## Table of densities: crystals that contain zirconium

Below are densities for 12 crystals that contain zirconium. The values come from PBEsol calculations run in the unnamed plane-wave code. The mean atomic mass is not a calculated result. It follows from the formula.

<table>
<tr><th>crystal</th><th>density (g/cm³)</th><th>mean atomic mass (u)</th></tr>
<tr><td>ZrAgAu (I4mm)</td><td>12.01</td><td>132</td></tr>
<tr><td>ZrSe2 (fluorite)</td><td>6.00</td><td>83</td></tr>
<tr><td>ZrGe2 (Cmcm)</td><td>7.37</td><td>79</td></tr>
<tr><td>Zr3O (P6_322)</td><td>6.89</td><td>72</td></tr>
<tr><td>CaZrAs2 (R-3m)</td><td>5.25</td><td>70</td></tr>
<tr><td>ZrC (NiAs type)</td><td>6.75</td><td>52</td></tr>
<tr><td>ZrB (zinc blende)</td><td>4.71</td><td>51</td></tr>
<tr><td>SrZrO3 (Imma)</td><td>5.50</td><td>45</td></tr>
<tr><td>ZrS4 (P1)</td><td>3.09</td><td>44</td></tr>
<tr><td>ZrSi3 (Cu3Au type)</td><td>4.73</td><td>44</td></tr>
<tr><td>ZrSi7 (P-43m)</td><td>2.72</td><td>36</td></tr>
<tr><td>Zr3SiO8 (P-43m)</td><td>5.68</td><td>36</td></tr>
</table>

Crystals with a higher mean atomic mass mostly have a higher density as well. The tendency does not always hold. For ZrB, the mean atomic mass is higher than for Zr3SiO8 (51 u against 36 u), and still its density is lower (4.71 g/cm³ against 5.68 g/cm³). ZrB is less dense than Zr3SiO8 even though its atoms are heavier. They take up more room: 18.00 Å³ per atom against 10.47 Å³. Density is mean atomic mass over volume per atom, so this accounts for the difference. The same break shows for ZrSe2 against Zr3O. With the higher mean atomic mass, 83 u against 72 u, ZrSe2 still has a density that is lower, 6.00 g/cm³ against 6.89 g/cm³. Volume per atom decides it. For ZrSe2 it is 22.97 Å³, for Zr3O only 17.44 Å³. Because density is mean atomic mass over volume per atom, ZrSe2 ends up less dense than Zr3O in spite of its heavier atoms. 12.01 g/cm³ for ZrAgAu is the highest density listed. The lowest is 2.72 g/cm³, for ZrSi7.